Take 10 crystals that contain barium. Their minimum direct gaps were worked out with PBE in VASP 6.6.1, and that is what the table shows. The starting point is a set of structures relaxed with PBEsol, a different method from the one behind these results. Keep in mind that the mean atomic mass is fixed by the formula and isn't calculated.

| crystal | mean atomic mass (u) | minimum direct gap (eV) |
|---|---|---|
| BaHfSO2 (P4/mmm) | 76.0 | 2.415 |
| Ba2LaTaO6 (R-3) | 69.1 | 3.874 |
| BaSrCl4 (P4/mmm) | 61.1 | 5.166 |
| BaSr4O5 (Immm) | 56.8 | 2.556 |
| BaZrO3 (cubic perovskite) | 55.3 | 3.423 |
| Ba2TiSnO6 (Fm-3m) | 53.7 | 3.008 |
| BaHfGe2O7 (Imma) | 52.1 | 2.193 |
| BaGe2SnO7 (Imma) | 46.7 | 0.958 |
| BaTiO3 (cubic perovskite) | 46.6 | 1.907 |
| BaCaTi2O6 (Pm) | 36.9 | 2.341 |

There is a tendency here: where the mean atomic mass is higher, the minimum direct gap is usually larger too. Compare BaHfSO2 with BaZrO3. The mean atomic mass is higher for BaHfSO2 (76.0 u against 55.3 u), but the minimum direct gap of BaHfSO2 is smaller (2.415 eV against 3.423 eV). Likewise, if you compare BaGe2SnO7 with BaCaTi2O6, you find that the mean atomic mass of BaGe2SnO7 is higher, at 46.7 u versus 36.9 u, but the minimum direct gap of BaGe2SnO7 (0.958 eV) is smaller than that of BaCaTi2O6 (2.341 eV). BaSrCl4 comes out with the largest minimum direct gap in the table, 5.166 eV, while BaGe2SnO7 has the smallest, 0.958 eV.